**Table of volume per atom and phonon-limited resistivity at 300 K for crystals of four elements**

Using the unnamed code with r2SCAN, I obtained volume per atom and phonon-limited resistivity at 300 K for 16 crystals of four elements. These are listed in the table.

| crystal | structure | volume per atom (Å³) | resistivity from phonons at 300 K (μΩ cm) |
|---|---|---|---|
| WMoSi3Ge | P4mm | 13.796 | 13.5 |
| K2ZrRuO6 | Fm-3m | 12.776 | 16.0 |
| HfTaVN3 | P-6 | 10.976 | 53.3 |
| TiTaNbN3 | Amm2 | 10.469 | 41.7 |
| TiTaV2Ge2 | P4mm | 15.045 | 24.3 |
| TiNbCN | I4_1md | 10.444 | 24.0 |
| HfTi2CN2 | P3m1 | 10.473 | 25.7 |
| Ta2WCN2 | Pm | 11.299 | 15.0 |
| Sc3Al3Ga2Ir | P-62m | 17.558 | 26.9 |
| Zr3Al3Ag2Pd | P-62m | 18.326 | 51.5 |
| TiPtSiGe | Pmn2_1 | 16.030 | 58.1 |
| TiVCN | P3m1 | 9.239 | 28.8 |
| PdPtSiGe | Pmn2_1 | 15.630 | 22.4 |
| Al3NiPtIr | P4mm | 13.202 | 13.0 |
| InAuPdSn | P3m1 | 21.209 | 14.4 |
| TaWMo2As4 | Pmm2 | 16.459 | 28.4 |

Within this set, the phonon-limited resistivity at 300 K does not follow the volume per atom in any recognizable manner.